Worked example: electron affinity, mean nearest-neighbour distance, band gap and ionisation energy of films that contain oxygen

The electron affinity, mean nearest-neighbour distance, band gap and ionisation energy of 9 films that contain oxygen appear in the table that follows. They come from calculations with PBE+D4, carried out in CP2K.

| crystal | crystal structure | film | electron affinity (eV) | mean nearest-neighbour distance (Å) | band gap (eV) | ionisation energy (eV) |
|---|---|---|---|---|---|---|
| SiO2(001) | rutile | 4.0 Å | 5.140 | 1.66 | 1.99 | 7.1 |
| ZnO(10-10) | – | 8 Å, O at the surface | 4.888 | 1.92 | 1.00 | 5.9 |
| Li2In2S3O(11-20) | – | 8 Å, O at the surface | 3.513 | 2.21 | 2.28 | 5.8 |
| Bi2TeO2(101) | I4/mmm | 11.5 Å | 3.489 | 2.45 | 0.53 | 4.0 |
| Bi2SeO2(101) | I4/mmm | 3.7 Å | 3.417 | 2.31 | 1.66 | 5.1 |
| KBrO3(11-20) | R3m | 8.9 Å | 2.691 | 1.93 | 3.79 | 6.5 |
| CaSO4(110) | F-43m | 6.0 Å | 2.407 | 1.62 | 5.01 | 7.4 |
| MgO(11-20) | P6_3/mmc | 5.2 Å | 2.280 | 2.00 | 2.86 | 5.1 |
| Al2O3(0001) | R-3c | 6.5 Å | 1.765 | 1.78 | 5.26 | 7.0 |

Crystals with a larger mean nearest-neighbour distance tend, on the whole, to have a lower ionisation energy. This does not hold for every pair. Although the mean nearest-neighbour distance of Li2In2S3O(11-20) (2.21 Å) is larger than that of MgO(11-20) (2.00 Å), the ionisation energy of Li2In2S3O(11-20) is higher: 5.8 eV against 5.1 eV. No crystal in the table exceeds the mean nearest-neighbour distance of Bi2TeO2(101), which is 2.45 Å, and none falls below that of CaSO4(110), which is 1.62 Å.